Listed: 8 films with (100) faces that contain phosphorus, with their minimum direct gap and electron affinity from HSE06 calculations in VASP. Before these calculations, the structures had been relaxed with r2SCAN.

```
crystal         crystal structure    film  minimum direct gap (eV)  electron affinity (eV)
AlInP2(100)                Pmn2_1   8.0 Å                     2.81                    3.42
In3As2P(100)                 Imm2   4.3 Å                     2.38                    3.28
B3P2N(100)                   Imm2   7.5 Å                     2.16                    4.31
BaCdPF(100)                P4/nmm  13.1 Å                     1.81                    2.20
In3SbAsP(100)                Imm2   8.7 Å                     1.27                    3.80
Al4InSb4P(100)                I-4  19.2 Å                     1.18                    4.23
Al5As3P2(100)               I-4m2   5.9 Å                     1.14                    4.89
P3N5(100)                    Imm2   3.9 Å                     0.70                    4.70
```

Electron affinity and minimum direct gap mostly run opposite: a larger electron affinity usually means a smaller minimum direct gap. An exception: the electron affinity of AlInP2(100) is larger than that of BaCdPF(100) (3.42 eV against 2.20 eV), but its minimum direct gap is larger (2.81 eV against 1.81 eV). Minimum direct gap: maximum 2.81 eV (AlInP2(100)), minimum 0.70 eV (P3N5(100)).